### Computed band gaps for crystals that contain lead

We calculated the band gaps of 15 crystals that contain lead with HSE06 in PySCF, and the results are listed below. The atomic positions and cell shapes were relaxed in advance, using PBEsol. The mean atomic mass is fixed by the formula, so it is not a calculated result like the rest.

```
crystal,structure,mean atomic mass (u),band gap (eV)
SiPbS4,I-4,60.59,1.7
SiPbO4,Cmmm,49.88,1.3
Pb2TeS,R-3m,143.51,0.8
SnPbO3,cubic perovskite,74.78,2.7
HgPbSeS,P3m1,129.71,1.0
Pb2SeS,P3m1,131.36,0.2
Pb2SeS,P4/mmm,131.36,0.7
ZnPbSe2,P6_3mc,107.63,1.0
CdHg2PbSe4,P3m1,129.58,0.8
PbTiO3,R3m,60.61,3.3
PbTiO3,Amm2,60.61,3.0
Zn2Pb2Te3S,Pm,120.00,0.8
SnPb3Te4,R3m,156.34,0.4
CdPbSeS,R3m,107.66,1.0
Pb2TeSe,P3m1,155.24,1.3
```

The band gap ranges from 0.2 eV for Pb2SeS (P3m1) up to 3.3 eV for PbTiO3 (R3m). A higher mean atomic mass mostly goes with a smaller band gap in this table, although the trend is not strict. Pb2TeSe goes against this: its mean atomic mass is higher than that of Zn2Pb2Te3S (155.24 u against 120.00 u), yet its band gap is larger (1.3 eV against 0.8 eV). With mean atomic mass values of 60.59 u and 60.61 u, SiPbS4 and PbTiO3 (R3m) are hard to tell apart, but their band gap of 1.7 eV and 3.3 eV sets them clearly apart.